**Computed volume per atom, density and band gap for crystals of four elements**

All values of volume per atom, density and band gap in the table refer to 11 crystals of four elements and were computed with VASP at the PBE level.

| crystal | volume per atom (Å³) | density (g/cm³) | band gap (eV) |
|---|---|---|---|
| AlGa2InP4 (P-42m) | 22.15 | 3.8 | 1.325 |
| AlGaCu2S4 (I-4) | 18.98 | 3.8 | 1.125 |
| Ca2MgGe2Pb (P-4m2) | 28.46 | 4.4 | 0.000 |
| BaSr2P2O8 (R-3m) | 13.87 | 4.6 | 5.289 |
| GaInAsP (P-4m2) | 25.03 | 4.8 | 0.185 |
| Ba6Bi2PN (P-3m1) | 39.93 | 5.4 | 0.368 |
| Cd2HgSeS2 (Imm2) | 27.60 | 5.7 | 0.203 |
| Cd4Hg2Se3S3 (P-3m1) | 22.58 | 7.3 | 0.000 |
| Zr3HfNb2Zn6 (Cmm2) | 17.85 | 8.0 | 0.000 |
| Zn4GaAuOs2 (R-3m) | 14.69 | 12.8 | 0.000 |
| MnCoNi3Pt3 (Pmm2) | 13.20 | 13.8 | 0.000 |

For the 4 crystals that contain phosphorus, the mean band gap amounts to 1.792 eV, whereas the other crystals have a mean of 0.190 eV. Across the table, the density generally runs opposite to the band gap: where the band gap is larger, the density is usually lower. This trend does not hold for every pair, however. Of Cd2HgSeS2 and Ca2MgGe2Pb, Cd2HgSeS2 has the larger band gap (0.203 eV against 0.000 eV), yet its density (5.7 g/cm³) is higher than that of Ca2MgGe2Pb (4.4 g/cm³).

Compared with measured values, the band gaps from PBE are usually smaller.